Worked example: shear modulus, density and elastic constant C44 of crystals of space group P4/mmm

In this example, 12 crystals of space group P4/mmm are compared. Their shear modulus, density and elastic constant C44 were calculated with MACE-MPA-0, using MACE 0.3.16.

```
crystal    shear modulus (GPa)  density (g/cm³)  C44 (GPa)
La2Ti2SO5                 37.6             5.78       10.0
SbBrO2                    47.8             4.65       19.7
Y3Zn2Cu                   32.4             5.71       41.2
Zr4Cu3Ir                  33.7             8.80       45.9
Al4NiCu                   51.3             4.04       46.6
Sr2HfNbO6                 82.5             6.47       63.4
Ta2FeRu                   65.4            14.28       78.5
Co3NiCu4                  67.3             8.88      108.8
MnFe2Co9                  58.8             8.56      110.3
TiGa                      71.3             6.22      110.9
Mn3Zn2Al                  66.2             6.63      112.3
GaInN2                   105.5             7.66      130.9
```

As a rule, crystals with a higher shear modulus are seen to have a higher elastic constant C44 as well, although there are exceptions. The trend does not hold everywhere. Compared with MnFe2Co9, Sr2HfNbO6 has a higher shear modulus (82.5 GPa against 58.8 GPa), but its elastic constant C44 is lower (63.4 GPa against 110.3 GPa). Another exception is seen when La2Ti2SO5 is compared with Y3Zn2Cu. Although the shear modulus of La2Ti2SO5 is higher (37.6 GPa versus 32.4 GPa), the elastic constant C44 of La2Ti2SO5 is lower, with 10.0 GPa against 41.2 GPa. The table can be split into the 4 crystals that contain copper and the rest. The mean shear modulus is 46.2 GPa for the first group and 66.9 GPa for the second.